Volume per atom, bulk modulus and transverse speed of sound of crystals of space group Cm, computed values

The table below lists the volume per atom, bulk modulus and transverse speed of sound of 18 crystals of space group Cm, all calculated with PBE in VASP.

| crystal | volume per atom (Å³) | bulk modulus (GPa) | transverse speed of sound (km/s) |
|---|---|---|---|
| MgGeO3 | 11.2 | 107 | 3.52 |
| Y2ScInN4 | 13.6 | 160 | 3.98 |
| Al8AsP7 | 21.2 | 81 | 4.31 |
| Al4GaAsP4 | 21.4 | 78 | 3.98 |
| Ga5InP6 | 21.7 | 73 | 3.35 |
| AlGaInP3 | 22.5 | 72 | 3.35 |
| Al4SbAsP2 | 23.7 | 68 | 3.50 |
| Ga4SbAsP2 | 23.7 | 62 | 2.94 |
| Al3GaSbAs2P | 24.4 | 63 | 3.14 |
| AlGa3SbAs2P | 24.4 | 60 | 2.90 |
| MgZn3Se4 | 24.5 | 53 | 2.23 |
| Al3SbAsP | 24.7 | 65 | 3.29 |
| Ga3SbAsP | 24.8 | 58 | 2.80 |
| Ge2Sn2Te3Se | 29.5 | 30 | 1.76 |
| Mg2Cd2TeSe3 | 29.9 | 42 | 1.83 |
| In3SbAsP | 30.7 | 47 | 2.18 |
| ZnCd3Te2Se2 | 31.1 | 41 | 1.70 |
| Zn2Hg3Te4Se | 32.4 | 39 | 1.54 |

In general, a higher bulk modulus goes along with a higher transverse speed of sound in this set. This is not without exceptions. MgGeO3, whose bulk modulus of 107 GPa is higher than that of Al4GaAsP4 (78 GPa), has a transverse speed of sound of 3.52 km/s, which is lower than the 3.98 km/s of Al4GaAsP4. A mean bulk modulus of 38 GPa is found for the 4 crystals that contain tellurium, against 75 GPa for all other entries. Going down the group in the series Al3SbAsP 65 GPa, Ga3SbAsP 58 GPa, In3SbAsP 47 GPa, the bulk modulus falls at each step. These results say nothing about whether each of the crystals can be made, and several exist only on paper.